## Calculated mean nearest-neighbour distance and surface energy of films with (11-20) faces

Below are 12 films with (11-20) faces with their mean nearest-neighbour distance and surface energy, all calculated with PET-OMAD-S using UPET.

| crystal | crystal structure | film | mean nearest-neighbour distance (Å) | surface energy (J/m²) |
|---|---|---|---|---|
| Mo2N(11-20) | R-3m | 7.3 Å | 2.0419 | 3.271 |
| BN(11-20) | wurtzite | 6.4 Å | 1.4910 | 2.511 |
| AlN(11-20) | wurtzite | 9.4 Å | 1.8458 | 2.365 |
| PdPt(11-20) | R-3m | 5.5 Å | 2.6377 | 2.108 |
| CuAg(11-20) | R-3m | 8.3 Å | 2.5667 | 1.346 |
| ScAlAs2(11-20) | R-3m | 3.8 Å | 2.4762 | 0.768 |
| SrMg2Bi2(11-20) | P-3m1 | 9.7 Å | 2.9786 | 0.546 |
| Ga3In2As4P(11-20) | R3m | 4.1 Å | 2.4241 | 0.523 |
| MgZn2CdS4(11-20) | R3m | 7.8 Å | 2.3165 | 0.435 |
| Zn4CdSeS4(11-20) | R3m | 3.9 Å | 2.2757 | 0.321 |
| AlGaAsN(11-20) | R3m | 7.0 Å | 2.0218 | 0.237 |
| HgSe(11-20) | wurtzite | 4.3 Å | 2.5515 | 0.136 |

Of these, SrMg2Bi2(11-20) has the largest mean nearest-neighbour distance (2.9786 Å) and BN(11-20) the smallest mean nearest-neighbour distance (1.4910 Å). In this table, surface energy and mean nearest-neighbour distance show no clear relation.